Calculated formation energy, density of states near the Fermi level and volume per atom of crystals of space group C2/m

Calculations with PBEsol in VASP gave formation energy, density of states near the Fermi level and volume per atom for 8 crystals of space group C2/m. The results are listed below. The mean atomic mass is not a calculated result. It follows from the formula.

| crystal | formation energy (eV/atom) | DOS within 0.2 eV of the Fermi level (states/eV per atom) | mean atomic mass (u) | volume per atom (Å³) |
|---|---|---|---|---|
| Hf3Ta2N5 | -1.64 | 0.3 | 96.7 | 10.968 |
| Co5Ir | 0.05 | 1.4 | 81.1 | 11.101 |
| Ni2PdSb4 | -0.24 | 0.5 | 101.5 | 19.318 |
| Ta2Nb3N5 | -1.17 | 0.4 | 71.1 | 10.517 |
| BaNi2As2 | -0.68 | 0.7 | 80.9 | 19.455 |
| Ag3Mo5 | 0.50 | 0.8 | 100.4 | 15.818 |
| GeSn3 | 0.05 | 0.5 | 107.2 | 24.808 |
| In3Au | -0.08 | 0.4 | 135.4 | 23.579 |

Co5Ir has the highest density of states near the Fermi level in the table, 1.4 states/eV per atom. The lowest density of states near the Fermi level belongs to Hf3Ta2N5, with 0.3 states/eV per atom. Sorted by density of states near the Fermi level, the crystals show a mostly rising formation energy. A crystal with a higher density of states near the Fermi level usually has a higher formation energy. Compare BaNi2As2 and In3Au. For BaNi2As2, the density of states near the Fermi level is 0.7 states/eV per atom, for In3Au it is 0.4 states/eV per atom. So the density of states near the Fermi level of BaNi2As2 is higher. But the formation energy of BaNi2As2, -0.68 eV/atom, is lower than that of In3Au, -0.08 eV/atom.